The following table holds results for 6 crystals of space group R32, namely their densities of states near the Fermi level. These were computed with PBEsol in CP2K. The calculations start from structures that were relaxed earlier with PBE. The mean atomic mass is taken from the formula of each crystal and does not come from the calculations. It should be kept in mind that some of these crystals exist only on paper, and calculations of this kind cannot show whether all of them can be made.

```
crystal	mean atomic mass (u)	DOS within 0.2 eV of the Fermi level (states/eV per atom)
CaHfRu2O6	51.67	0.54
Ti2NbPbO6	49.18	0.59
ZrTi2PbO6	49.02	0.46
SrSc2NbO6	36.64	0.47
SrNbAl2O6	33.05	0.50
Mg5Ge	32.36	0.41
```

In this table, a higher mean atomic mass mostly goes along with a higher density of states near the Fermi level. One exception is ZrTi2PbO6 compared with SrNbAl2O6: its mean atomic mass is higher, 49.02 u against 33.05 u, but its density of states near the Fermi level of 0.46 states/eV per atom is lower than the 0.50 states/eV per atom of SrNbAl2O6. The crystals Ti2NbPbO6 and ZrTi2PbO6 have nearly the same mean atomic mass, 49.18 u and 49.02 u, but clearly different values of the density of states near the Fermi level, 0.59 states/eV per atom and 0.46 states/eV per atom.